## Lattice parameter c, mean nearest-neighbour distance, band gap and lattice parameter b of crystals of space group Pnnm

This data set holds 12 crystals of space group Pnnm with their lattice parameter c, mean nearest-neighbour distance, band gap and lattice parameter b, all calculated with LDA using Quantum ESPRESSO. LDA usually underestimates band gaps compared with measurement, and the values here were calculated with it.

```
crystal   c (Å)  mean nearest-neighbour distance (Å)  band gap (eV)  b (Å)
FeB4     2.9682                                 1.74          0.000   5.23
RuP2     2.8500                                 2.26          0.456   5.84
RuTe2    4.0078                                 2.61          0.362   6.38
FeS2     3.3198                                 2.18          0.925   5.30
RuSe2    3.7230                                 2.42          0.591   5.90
WMoN2    2.8106                                 2.15          0.000   5.66
RuAs2    2.9549                                 2.42          0.443   6.14
CoSe2    3.5545                                 2.33          0.000   5.67
OsAs2    2.9976                                 2.43          0.648   6.16
NiAs2    3.5118                                 2.31          0.000   5.72
OsP2     2.8996                                 2.27          0.788   5.86
CoTe2    3.8480                                 2.53          0.000   6.17
```

A larger mean nearest-neighbour distance tended to go with a larger lattice parameter b in this table. An example that did not follow was CoSe2 against RuP2. The mean nearest-neighbour distance was 2.33 Å for CoSe2 and 2.26 Å for RuP2, yet the lattice parameter b of CoSe2 (5.67 Å) was smaller than that of RuP2 (5.84 Å). The mean nearest-neighbour distance was largest for RuTe2 and smallest for FeB4, with values of 2.61 Å and 1.74 Å.